We calculated the maximum gap near the Fermi level and defect formation energy of 15 silicon vacancies with PBE in VASP. The table reports the results.

```
crystal        crystal structure                                      defect  max. gap near the Fermi level (eV)  defect formation energy (eV)
TiSiO4                     P-6m2                Si vacancy, cell of 35 atoms                               3.094                        16.154
Si                         I-43m  Si vacancy (site 4 of 4), cell of 45 atoms                               0.384                         3.252
SiC                          R3m  Si vacancy (site 1 of 5), cell of 39 atoms                               0.709                         6.223
Si2N2O                    Cmc2_1                Si vacancy, cell of 29 atoms                               4.182                        12.572
YTaSi2O8                   I-4m2  Si vacancy (site 2 of 2), cell of 35 atoms                               2.836                        13.600
Si2GeO6                       C2                Si vacancy, cell of 35 atoms                               2.456                        13.979
Si4GeSnN8                     Pm  Si vacancy (site 4 of 4), cell of 27 atoms                               1.363                        10.751
Mg2SiSnN4                    I-4                Si vacancy, cell of 39 atoms                               0.920                        11.261
Si3Ge3N8                    Imm2  Si vacancy (4-fold site), cell of 27 atoms                               1.656                         8.524
Si5GeN8                       Pm  Si vacancy (site 2 of 5), cell of 27 atoms                               3.298                        11.234
ZnSiH6                      Imma                Si vacancy, cell of 31 atoms                               1.452                        -0.195
SiO2                      P3_121                Si vacancy, cell of 26 atoms                               4.096                        15.854
Lu2TaNbSi4O16              P-4m2  Si vacancy (site 1 of 3), cell of 23 atoms                               2.630                        10.447
Si3N4                      Fd-3m  Si vacancy (6-fold site), cell of 27 atoms                               2.402                         6.795
ScTaSi2O8                  I-4m2  Si vacancy (site 1 of 2), cell of 35 atoms                               2.077                        11.526
```

Among these crystals, the Si vacancy in Si2N2O reaches the largest maximum gap near the Fermi level. The crystal with the smallest maximum gap near the Fermi level is the Si vacancy in Si. Crystals with a larger maximum gap near the Fermi level tend to have a higher defect formation energy as well. The Si vacancy in Si3N4 and the Si vacancy in Mg2SiSnN4 form an exception. The maximum gap near the Fermi level of the Si vacancy in Si3N4 (2.402 eV) is larger than that of the Si vacancy in Mg2SiSnN4 (0.920 eV). Even so, the defect formation energy of the Si vacancy in Si3N4 (6.795 eV) is lower than that of the Si vacancy in Mg2SiSnN4 (11.261 eV). Averaged over the 7 crystals that contain oxygen, the maximum gap near the Fermi level is 3.053 eV. For the remaining crystals the mean is 1.523 eV.

The defects are neutral. Their energies refer to atoms exchanged with the pure elements.